For this table we took 11 crystals that contain lithium and ran HSE06@PBE calculations in GPAW 26.7.0 to get their band gaps. We did not relax the structures in these runs. That had been done beforehand with PBEsol. The mean atomic mass was simply worked out from each formula and was not part of the calculated results.

\begin{tabular}{lrr}
\hline
crystal & mean atomic mass (u) & band gap (eV) \\
\hline
LiYF4 (I4\_1/a) & 28.64 & 10.34 \\
Li5TaO5 (C2/m) & 26.88 & 5.69 \\
NaLi2O3 (Amm2) & 14.14 & 4.18 \\
LiMgP (half-Heusler) & 20.74 & 2.22 \\
Li2Se (antifluorite) & 30.95 & 3.79 \\
LiNbO2 (P6\_3/mmc) & 32.96 & 2.43 \\
LiCl (CsCl type) & 21.20 & 5.79 \\
Li2WO4 (spinel) & 37.39 & 6.54 \\
Li3AlH6 (R-3) & 5.38 & 4.65 \\
Li8Se3O (Pm-3m) & 25.70 & 3.34 \\
Li2BeSiO4 (Pc) & 14.37 & 7.92 \\
\hline
\end{tabular}

Looking down the band gap column, LiYF4 came out on top with 10.34 eV, while LiMgP was at the other end with 2.22 eV. Put side by side, mean atomic mass and band gap showed no clear relation for these crystals. With almost equal mean atomic masses (14.14 u for NaLi2O3, 14.37 u for Li2BeSiO4), the two still differed clearly in band gap, 4.18 eV against 7.92 eV.